**Computed Debye temperature, elastic constant C12 and elastic constant C33 for crystals of space group P4/mmm**

Here we collect Debye temperature, elastic constant C12 and elastic constant C33 of 10 crystals of space group P4/mmm, each value calculated with rigid-ion Morse using LAMMPS 22 Jul 2025.

| crystal | elastic Debye temperature (K) | C12 (GPa) | C33 (GPa) |
|---|---|---|---|
| BaCaZr2O6 | 586.8 | 77 | 401 |
| Ba2SrZr3O9 | 563.9 | 80 | 384 |
| Sr3Zr2SnO9 | 577.0 | 76 | 358 |
| Sr3ZrTi2O9 | 629.4 | 96 | 313 |
| Ca3MgO4 | 644.6 | 110 | 277 |
| SrCaTi2O6 | 682.7 | 127 | 269 |
| BaSr2Ge3O9 | 587.4 | 161 | 266 |
| Nd2TiZnO6 | 509.1 | 92 | 225 |
| SrMgO2 | 492.5 | 79 | 200 |
| Sr3MgO4 | 414.1 | 71 | 191 |

The Debye temperature spans from 414.1 K for Sr3MgO4 to 682.7 K for SrCaTi2O6. We see a general tendency for a higher Debye temperature to go with a higher elastic constant C12. Compare BaCaZr2O6 with Nd2TiZnO6: the Debye temperature of BaCaZr2O6 is higher (586.8 K against 509.1 K), and still its elastic constant C12 is lower, at 77 GPa against 92 GPa. Whether each of these crystals can actually be made does not follow from the calculations, and some are known only on paper.